Using VASP at the PBE+D3(BJ) level, we obtain the band gap, longitudinal speed of sound and Debye temperature of 6 crystals of two elements, listed in the table.

```
crystal	structure	band gap (eV)	longitudinal speed of sound (km/s)	elastic Debye temperature (K)
InSe	rock salt	0.000	3.426	172.5
ZnSe	rock salt	0.000	4.531	309.7
LaH2	fluorite	0.000	4.541	339.5
ZnSe	P6_222	0.674	4.427	291.8
GeO2	P4_2/mnm	1.384	7.975	711.7
SeS5	P1	1.577	3.283	215.3
```

The band gap does not follow the longitudinal speed of sound in any clear way across these crystals.